Table of mean nearest-neighbour distance, minimum direct gap, density and formation energy for crystals that contain oxygen

Below are the mean nearest-neighbour distance, minimum direct gap, density and formation energy of 11 crystals that contain oxygen. The calculations used vdW-DF-C09 as implemented in SIESTA.

| crystal | mean nearest-neighbour distance (Å) | minimum direct gap (eV) | density (g/cm³) | formation energy (eV/atom) |
|---|---|---|---|---|
| SrZrO3 (P4/mbm) | 2.1940 | 3.3 | 5.43 | −3.6286 |
| Ba2LaTaO6 (R-3) | 2.1771 | 3.7 | 7.20 | −3.5244 |
| Ba2TaBiO6 (R-3) | 2.1696 | 2.5 | 8.06 | −2.9522 |
| Sr2HfTiO6 (Fm-3m) | 2.1371 | 2.5 | 6.43 | −3.6093 |
| SrHfO2 (R3m) | 2.1241 | 0.6 | 6.81 | −2.6711 |
| Ca2TiSnO6 (Fm-3m) | 2.1077 | 3.2 | 4.61 | −2.8512 |
| TiSnPb2O6 (P4mm) | 2.0919 | 2.2 | 8.45 | −2.0758 |
| Sr2HfTiO6 (C2/m) | 2.0872 | 2.7 | 6.51 | −3.6538 |
| Na2NbBiO6 (R3) | 2.0638 | 1.2 | 5.77 | −2.0268 |
| MgZn2O3 (Cm) | 1.9739 | 1.6 | 4.71 | −2.0459 |
| Hf2Al2O7 (C2/m) | 1.8314 | 3.2 | 6.62 | −3.2378 |

Crystals with a larger minimum direct gap mostly have a lower formation energy. The tendency does not hold for Ba2LaTaO6 and Sr2HfTiO6 (C2/m). Although Ba2LaTaO6 has a larger minimum direct gap (3.7 eV against 2.7 eV), its formation energy of −3.5244 eV/atom is higher than the −3.6538 eV/atom of Sr2HfTiO6 (C2/m). The formation energy ranges from −3.6538 eV/atom for Sr2HfTiO6 (C2/m) to −2.0268 eV/atom for Na2NbBiO6.